Surface energy and mean nearest-neighbour distance across films with (010) faces that contain silicon

We now look at 8 films with (010) faces that contain silicon. Their surface energy and mean nearest-neighbour distance, as given below, come from PET-OMat-S calculations carried out in UPET.

| crystal | crystal structure | film | surface energy (J/m²) | mean nearest-neighbour distance (Å) |
|---|---|---|---|---|
| TiPdSi2(010) | P2_1/m | 7.0 Å | 1.266 | 2.437 |
| Ti2SiGe(010) | P-6m2 | 5.2 Å | 1.479 | 2.516 |
| SiGeSnN4(010) | P2_1/m | 4.7 Å | 1.858 | 1.778 |
| HfSi(010) | Pnma | 3.8 Å | 1.893 | 2.572 |
| Zr2SiC(010) | Pmc2_1 | 15.1 Å | 1.904 | 2.357 |
| CoNiSi(010) | Pnma | 3.6 Å | 2.042 | 2.353 |
| MnWSi2(010) | Amm2 | 4.5 Å | 2.193 | 2.340 |
| VWSi4(010) | Cmmm | 15.6 Å | 2.205 | 2.539 |

We find no clear connection between the mean nearest-neighbour distance and the surface energy in these crystals. Although Ti2SiGe(010) and VWSi4(010) share nearly the same mean nearest-neighbour distance, 2.516 Å and 2.539 Å, they differ clearly in surface energy, which is 1.479 J/m² for Ti2SiGe(010) and 2.205 J/m² for VWSi4(010). Among these crystals, VWSi4(010) has the highest surface energy, at 2.205 J/m², and TiPdSi2(010) the lowest surface energy, at 1.266 J/m².